SevenNet was used with SevenNet-l3i5+D3(BJ) for all entries. The table holds Young's modulus, maximum zone-centre phonon frequency without LO shift, elastic constant C44 and elastic constant C13. It covers 9 crystals that contain indium.

| crystal | structure | Young's modulus (GPa) | max. phonon at Γ, no LO shift (cm⁻¹) | C44 (GPa) | C13 (GPa) |
|---|---|---|---|---|---|
| GaInS2 | R3m | 27 | 312 | 3.2 | 11.2 |
| RbInH8N4 | P4/n | 22 | 3479 | 8.4 | 13.4 |
| GaInSeS | P-6m2 | 35 | 289 | 6.1 | 14.4 |
| GaInS2 | P-6m2 | 34 | 307 | 5.7 | 15.9 |
| In2SeS | P-6m2 | 34 | 274 | 7.6 | 16.3 |
| In2TeSe | P6_3mc | 27 | 200 | 7.1 | 17.5 |
| Ga2InSb3 | P6_3mc | 38 | 193 | 12.1 | 26.2 |
| GaInSb2 | P3m1 | 36 | 191 | 11.5 | 28.0 |
| AlInO3 | R32 | 228 | 688 | 82.6 | 118.5 |

- The top value of the Young's modulus belongs to AlInO3: 228 GPa. The bottom value belongs to RbInH8N4: 22 GPa.
- A higher elastic constant C13 mostly goes with a higher Young's modulus. The link is not strict.
- In2TeSe and GaInSeS break this trend. In2TeSe has the higher elastic constant C13 of the two, 17.5 GPa against 14.4 GPa. Yet its Young's modulus is lower: 27 GPa against 35 GPa.